# Calculated maximum atomic spin moments of crystals of four elements

The table below lists the maximum atomic spin moments of 6 crystals of four elements, as I calculated them with LDA in the unnamed code. Before the calculations, the crystal structures had been relaxed with PBEsol. The column with the mean atomic mass is taken from the formula, not from the calculations.

```
crystal            max. spin moment of an atom (μB)  mean atomic mass (u)
CdCu2SnO4 (P-3m1)                             0.142                  52.8
NbVRu2O8 (Immm)                               0.260                  39.5
NbVIr2O8 (Immm)                               0.596                  54.7
NbVAs2Cl2 (P2/m)                              1.231                  60.8
VCuI2F (P2/m)                                 1.866                  77.5
NbCrAs2Cl2 (P2/m)                             1.869                  60.9
```

In most pairs of crystals, the one with the larger maximum atomic spin moment also has the higher mean atomic mass. One deviation concerns NbVRu2O8 and CdCu2SnO4: with 0.260 μB against 0.142 μB, NbVRu2O8 has the larger maximum atomic spin moment, yet its mean atomic mass, 39.5 u, is lower than the 52.8 u of CdCu2SnO4. For the crystals that contain oxygen, 3 in all, the maximum atomic spin moment averages 0.333 μB, while the others average 1.655 μB.